## Notes on lattice parameter a and density of crystals with the half-Heusler structure that contain antimony

This table holds the lattice parameter a and density of 11 crystals with the half-Heusler structure that contain antimony, calculated with PET-OMat-S in UPET. The mean atomic mass in the table is not a calculated result. It follows from the formula.

| crystal | mean atomic mass (u) | a (Å) | density (g/cm³) |
|---|---|---|---|
| MnCuSb | 80.1 | 6.11 | 7.01 |
| ScNiSb | 75.1 | 6.10 | 6.59 |
| YNiSb | 89.8 | 6.35 | 6.97 |
| NbFeSb | 90.2 | 5.96 | 8.48 |
| MgPtSb | 113.7 | 6.36 | 8.82 |
| LaNiSb | 106.5 | 6.62 | 7.32 |
| DyNiSb | 114.3 | 6.35 | 8.91 |
| CdAuSb | 143.7 | 6.70 | 9.52 |
| ErNiSb | 115.9 | 6.31 | 9.20 |
| TaCoSb | 120.5 | 5.97 | 11.28 |
| MnPdSb | 94.4 | 6.22 | 7.82 |

The density ranges from 6.59 g/cm³ for ScNiSb to 11.28 g/cm³ for TaCoSb. On the whole, the mean atomic mass is higher where the density is higher. NbFeSb and LaNiSb go against this. NbFeSb has the higher density of the two, 8.48 g/cm³ compared with 7.32 g/cm³, but its mean atomic mass, 90.2 u, is lower than the 106.5 u of LaNiSb. The larger volume per atom of LaNiSb, 24.158 Å³ against 17.654 Å³ for NbFeSb, makes it the less dense crystal, even with its heavier atoms. Density is mean atomic mass over volume per atom, so nothing else is needed to explain this. I find a steady increase in density when one element moves down its group: ScNiSb 6.59 g/cm³, YNiSb 6.97 g/cm³, LaNiSb 7.32 g/cm³.